**Crystals that contain cadmium, minimum direct gap, density, volume per atom and effective hole mass**

For each of 9 crystals that contain cadmium, the minimum direct gap, density, volume per atom and effective hole mass were calculated with r2SCAN, using VASP, and are entered in the table.

| crystal | minimum direct gap (eV) | density (g/cm³) | volume per atom (Å³) | hole mass (mₑ) |
|---|---|---|---|---|
| CdF2 (fluorite) | 4.2 | 6.332 | 13.15 | 2.721 |
| CdPbTe2 (R3m) | 1.7 | 5.824 | 40.98 | 0.492 |
| ZnCdTe2 (R3m) | 1.2 | 5.648 | 31.83 | 0.226 |
| Cd4Te3S (Cm) | 0.8 | 5.502 | 32.62 | 0.253 |
| Cd6TeSe3S2 (P3m1) | 0.3 | 5.317 | 28.71 | 0.305 |
| Cd3SeS2 (Imm2) | 1.3 | 5.006 | 26.56 | 0.322 |
| MgCdSnS3 (P3m1) | 1.5 | 4.653 | 20.91 | 0.566 |
| MgCd2SeS2 (Imm2) | 2.1 | 4.244 | 25.58 | 0.497 |
| Cs2CdSnBr2Cl4 (I4/mmm) | 2.7 | 3.965 | 33.45 | 0.526 |

CdF2 has the largest minimum direct gap, at 4.2 eV. Cd6TeSe3S2 has the smallest, at 0.3 eV. In crystals whose effective hole mass is larger, the minimum direct gap is mostly larger. Cd6TeSe3S2 goes against this: its effective hole mass is larger than that of ZnCdTe2 (0.305 mₑ against 0.226 mₑ), yet its minimum direct gap of 0.3 eV is smaller than the 1.2 eV of ZnCdTe2. The same happens with MgCdSnS3 against MgCd2SeS2. MgCdSnS3 shows the larger effective hole mass, 0.566 mₑ to 0.497 mₑ, while its minimum direct gap of 1.5 eV is smaller than the 2.1 eV of MgCd2SeS2. Taking only the 4 crystals that contain tellurium gives a mean minimum direct gap of 1.0 eV. All other entries give 2.4 eV.